Point defects in crystals that contain aluminium: maximum shift of a host atom and outward shift of the neighbours

The numbers below are calculated, not measured. They give maximum shift of a host atom and outward shift of the neighbours for 16 point defects in crystals that contain aluminium, from PBEsol runs in VASP.

```
crystal     crystal structure                                                               defect  max. shift of a host atom (Å)  mean outward shift of neighbours (Å)
AlNi3              Cu3Au type                                         Al vacancy, cell of 31 atoms                           0.04                                -0.039
AlP                  wurtzite                                          P vacancy, cell of 35 atoms                           0.32                                -0.214
AlIn3PN3                   Pm                     P-on-In antisite (site 2 of 3), cell of 32 atoms                           0.92                                -0.407
Al2BAs3                  P3m1                    As-on-Al antisite (site 1 of 2), cell of 24 atoms                           0.30                                 0.143
AlGa4AsP4                  Cm                           Ga vacancy (site 3 of 4), cell of 29 atoms                           0.21                                -0.177
AlGa5Sb6                 P3m1                           Sb vacancy (site 5 of 6), cell of 35 atoms                           0.83                                -0.569
AlIn4P5                   R3m                            P vacancy (site 1 of 5), cell of 29 atoms                           0.37                                -0.301
GaAlP2                    R3m                   P vacancy (next to 3 Ga and 1 P), cell of 27 atoms                           0.49                                -0.128
AlRu                     R-3m  Al vacancy, +1% biaxial strain in the (111) plane, cell of 31 atoms                           0.14                                -0.071
Sc2AlIn2N5               Imm2                            N vacancy (site 1 of 5), cell of 29 atoms                           0.12                                -0.018
MgAl2C2                 P-3m1                                   C-on-Al antisite, cell of 30 atoms                           0.41                                -0.210
Sc3Al2N5                 C2/m                            N vacancy (site 1 of 3), cell of 29 atoms                           0.13                                 0.076
Al4GaAs5                  I-4                                  Ga-on-Al antisite, cell of 30 atoms                           0.00                                -0.002
Al5Ni4Cu                 P4/m                                  Al-on-Ni antisite, cell of 30 atoms                           0.13                                 0.121
ScAl2GaO6                  R3                                  Sc-on-Ga antisite, cell of 40 atoms                           0.09                                 0.058
AlRe2                  I4/mmm                                  Al-on-Re antisite, cell of 27 atoms                           0.11                                 0.014
```

Outward shift of the neighbours and maximum shift of a host atom tend to go opposite ways. Where the outward shift of the neighbours is larger, the maximum shift of a host atom is usually smaller. The As-on-Al antisite in Al2BAs3 and the Al vacancy in AlNi3 go against this. The As-on-Al antisite in Al2BAs3 has the larger outward shift of the neighbours of the two (0.143 Å against -0.039 Å), but its maximum shift of a host atom is larger: 0.30 Å against 0.04 Å. The As-on-Al antisite in Al2BAs3 has the largest outward shift of the neighbours, at 0.143 Å. The Sb vacancy in AlGa5Sb6 has the smallest, at -0.569 Å.